Calculated maximum shift of a host atom and outward shift of the neighbours of point defects in crystals that contain aluminium

For each of 11 point defects in crystals that contain aluminium, the table records the maximum shift of a host atom and outward shift of the neighbours as calculated with GFN1-xTB in tblite.

| crystal | crystal structure | defect | max. shift of a host atom (Å) | mean outward shift of neighbours (Å) |
|---|---|---|---|---|
| GaAlP2 | P-4m2 | P-on-Ga antisite, cell of 32 atoms | 0.03 | -0.01 |
| AlGa3O6 | R3 | Al-on-Ga antisite (site 3 of 3), cell of 40 atoms | 0.06 | -0.04 |
| Al2GaAs3 | C2/m | As-on-Ga antisite, cell of 30 atoms | 0.06 | 0.00 |
| Al2AsP | Pmn2_1 | As-on-P antisite, cell of 32 atoms | 0.06 | 0.05 |
| Ga3AlAs4 | P3m1 | Al-on-Ga antisite (site 1 of 3), cell of 32 atoms | 0.08 | -0.06 |
| Al2Ga3As5 | R3m | Al vacancy (site 2 of 2), cell of 39 atoms | 0.18 | -0.11 |
| Al3Ga2InAs2P4 | P1 | In-on-Al antisite (site 3 of 3), cell of 36 atoms | 0.23 | 0.22 |
| AlInP2 | P-4m2 | P vacancy (next to 4 In), −1% biaxial strain in the (001) plane, cell of 31 atoms | 0.40 | -0.40 |
| Al6GaAs6P | Cm | Al vacancy (site 2 of 6), cell of 27 atoms | 0.55 | -0.29 |
| AlGa5As6 | C222 | As vacancy (next to 4 Ga), cell of 23 atoms | 0.69 | -0.27 |
| GaAlAs2 | Cm | As vacancy (site 4 of 4), cell of 31 atoms | 0.85 | -0.41 |

On the whole, the outward shift of the neighbours is smaller where the maximum shift of a host atom is larger. One exception is the In-on-Al antisite in Al3Ga2InAs2P4: its maximum shift of a host atom of 0.23 Å is larger than the 0.06 Å of the Al-on-Ga antisite in AlGa3O6, but its outward shift of the neighbours, 0.22 Å, is larger than that of the Al-on-Ga antisite in AlGa3O6, -0.04 Å. At one end of the range stands the As vacancy in GaAlAs2, with a maximum shift of a host atom of 0.85 Å. At the other stands the P-on-Ga antisite in GaAlP2, with 0.03 Å.